### Table: density, maximum atomic spin moment and mean nearest-neighbour distance of crystals that contain selenium

The following 12 crystals that contain selenium were calculated with PBEsol in the unnamed code. The table gives their density, maximum atomic spin moment and mean nearest-neighbour distance. The column for mean atomic mass is derived from the formula of each crystal and involves no calculation.

| crystal | structure | density (g/cm³) | max. spin moment of an atom (μB) | mean atomic mass (u) | mean nearest-neighbour distance (Å) |
|---|---|---|---|---|---|
| Rb2CoSe2 | Ibam | 4.30 | 2.146 | 77.6 | 2.78 |
| TiZnCu2Se2S2 | Ama2 | 4.86 | 0.243 | 57.8 | 2.30 |
| FeCu3Se2S2 | P-42m | 5.11 | 2.651 | 58.6 | 2.28 |
| TiFeCu2Se4 | I-42m | 5.40 | 2.936 | 68.3 | 2.38 |
| FeCu2GeSe4 | I-42m | 5.65 | 2.908 | 71.4 | 2.38 |
| BaFe2Se3 | Pnma | 5.93 | 2.414 | 81.0 | 2.51 |
| ZrVSe4 | Pc | 5.98 | 1.135 | 76.3 | 2.52 |
| Cr4GaSe8 | F-43m | 6.44 | 0.254 | 70.0 | 2.34 |
| Cr2TeSe | Amm2 | 6.69 | 3.120 | 77.6 | 2.63 |
| HoAgSe2 | I4_1/amd | 7.77 | 3.658 | 107.7 | 2.80 |
| MnPtTeSe | Pmma | 9.66 | 3.163 | 114.1 | 2.61 |
| MnPtTeSe | Pma2 | 9.90 | 3.277 | 114.1 | 2.61 |

There is a positive tendency: where the maximum atomic spin moment is larger, the mean atomic mass is usually higher. The tendency does not hold for TiFeCu2Se4 and Rb2CoSe2. Although TiFeCu2Se4 has a larger maximum atomic spin moment (2.936 μB against 2.146 μB), its mean atomic mass is lower (68.3 u against 77.6 u). The tendency also fails for FeCu3Se2S2 relative to ZrVSe4. The maximum atomic spin moment of FeCu3Se2S2 is larger (2.651 μB compared with 1.135 μB), whereas its mean atomic mass is lower, with 58.6 u compared with 76.3 u. Crystals that contain tellurium, 3 in total, average 3.187 μB in maximum atomic spin moment, compared with 2.038 μB for the remaining ones.